## Crystals of space group I4/mmm that contain tin and their calculated Poisson's ratio, formation energy and elastic constant C12

The following table gives the calculated Poisson's ratio, formation energy and elastic constant C12 for each of 13 crystals of space group I4/mmm that contain tin. All values were obtained with MACE-MPA-0 in MACE.

```
crystal	Poisson's ratio	formation energy (eV/atom)	C12 (GPa)
InAuSn	0.4477	-0.0964	53.7
Sc2FeGe2Sn4	0.4473	-0.1545	47.9
Nb8Sn	0.4010	-0.0481	147.3
NiAuSn	0.3994	-0.1153	61.9
CuPdSn	0.3697	-0.2823	89.9
InNiSn	0.3521	-0.0965	47.0
Y2InSn5	0.3439	-0.4422	30.3
Sn4PbSe5	0.3140	-0.4611	50.4
SnPb4Se2S3	0.2934	-0.5193	47.1
Sn3Te2S	0.2929	-0.3086	42.4
SnPb4Se5	0.2917	-0.5456	44.3
SnPb6Se7	0.2896	-0.5543	43.8
Sn5Te4Se	0.2783	-0.3241	41.1
```

- A general tendency may be observed here: the higher the elastic constant C12, the higher, as a rule, the Poisson's ratio.
- The tendency does not hold in every case. Compare SnPb4Se5 and Y2InSn5: the former has the higher elastic constant C12 (44.3 GPa against 30.3 GPa), but its Poisson's ratio is lower (0.2917 against 0.3439).
- The elastic constant C12 hardly distinguishes Sc2FeGe2Sn4 (47.9 GPa) from InNiSn (47.0 GPa). The Poisson's ratio, however, does: 0.4473 for Sc2FeGe2Sn4, 0.3521 for InNiSn.